Record of densities of states near the Fermi level for crystals of three elements

Below: densities of states near the Fermi level for 9 crystals of three elements, as calculated with WC in FLEUR. Structures used here came from an earlier relaxation with r2SCAN. The mean atomic mass was added from the formula and did not come from the calculations.

```
crystal,mean atomic mass (u),DOS within 0.2 eV of the Fermi level (states/eV per atom)
KSnO3 (P4mm),41,0.970
CoCu2Sn (Heusler),76,0.815
Cr3W2N5 (P-6m2),59,0.796
Ti3NbGe2 (I4mm),64,0.788
Ni3AuSn2 (P6/mmm),102,0.597
NbRu3Si2 (P4/mmm),75,0.559
Ta2CN (Cmc2_1),97,0.518
BaMgSi3 (I-4m2),49,0.323
Ni4SiGe3 (Pm),60,0.285
```

KSnO3 came out with the highest density of states near the Fermi level (0.970 states/eV per atom), while Ni4SiGe3 had the lowest density of states near the Fermi level (0.285 states/eV per atom). Comparing the mean atomic mass with the density of states near the Fermi level gave no clear pattern for this set. For the 3 crystals that contain silicon, the mean density of states near the Fermi level came to 0.389 states/eV per atom. For the remaining crystals it came to 0.747 states/eV per atom.